# Minimum direct gaps of crystals that contain sulfur

For 13 crystals that contain sulfur, the table gives the minimum direct gaps as obtained from HSE06@PBE calculations carried out with GPAW 26.7.0. The atomic positions and cell shapes had already been relaxed with PBEsol before the present calculations. No calculation enters the mean atomic mass. It follows from the formula of each crystal.

| crystal | minimum direct gap (eV) | mean atomic mass (u) |
|---|---|---|
| Pb8Te7S (Pmmm) | 0.7 | 161 |
| PtS (P4_2/mmc) | 1.7 | 114 |
| Pb2TeS5 (C2/c) | 1.3 | 88 |
| CdSn2PbS4 (C2/m) | 1.1 | 86 |
| InBiS3 (P2_1/m) | 2.2 | 84 |
| Hf3SnS8 (I-42m) | 2.2 | 76 |
| ZnSnSeS (R3m) | 1.7 | 74 |
| Ga2TeS2 (I4_1md) | 3.0 | 66 |
| BeCdSeS (R3m) | 2.9 | 58 |
| LiGaSeS (Pmn2_1) | 1.7 | 47 |
| Cd3S3O10 (P2_1) | 5.0 | 37 |
| Mg5ZnS6 (C2/m) | 3.3 | 32 |
| SiS2 (P3_221) | 3.5 | 31 |

If the crystals are compared in pairs, the one with the higher mean atomic mass mostly has the smaller minimum direct gap. An exception is found in InBiS3 and LiGaSeS, where the crystal with the higher mean atomic mass, InBiS3 (84 u against 47 u), has the larger minimum direct gap, 2.2 eV against 1.7 eV. One more exception involves PtS and CdSn2PbS4. If we compare the two, the mean atomic mass of PtS is higher, 114 u against 86 u. Its minimum direct gap, however, is larger: 1.7 eV for PtS and 1.1 eV for CdSn2PbS4. Averaged over the 3 crystals that contain lead, the minimum direct gap is 1.0 eV. For the remaining crystals the mean is 2.7 eV. Of the crystals listed, Cd3S3O10 has the largest minimum direct gap, 5.0 eV, and Pb8Te7S the smallest, 0.7 eV. These results say nothing about whether all of the crystals can be made. A number of them exist only on paper.